### Calculated surface energy and mean nearest-neighbour distance of films with (110) faces

The following table gathers 9 films with (110) faces. For each of them, the surface energy and mean nearest-neighbour distance were obtained by calculation with MEAM in LAMMPS 22 Jul 2025.

| crystal | crystal structure | film | surface energy (J/m²) | mean nearest-neighbour distance (Å) |
|---|---|---|---|---|
| LiMg(110) | CsCl type | 14.5 Å | 0.58 | 2.94 |
| Ir(110) | fcc | 12.2 Å | 3.06 | 2.71 |
| Pt(110) | fcc | 9.8 Å | 2.19 | 2.68 |
| Pd(110) | fcc | 5.5 Å | 1.73 | 2.67 |
| CoPt(110) | P4/mmm | 9.4 Å | 2.38 | 2.61 |
| Al4Ni(110) | I4/m | 17.3 Å | 1.26 | 2.57 |
| MnNi2(110) | I4/mmm | 3.7 Å | 1.83 | 2.44 |
| Fe3Ni(110) | Fm-3m | 4.0 Å | 2.20 | 2.42 |
| FeNi(110) | P4/mmm | 3.5 Å | 2.06 | 2.42 |

In this set of crystals, knowing the surface energy tells us little about the mean nearest-neighbour distance. The two show no clear connection.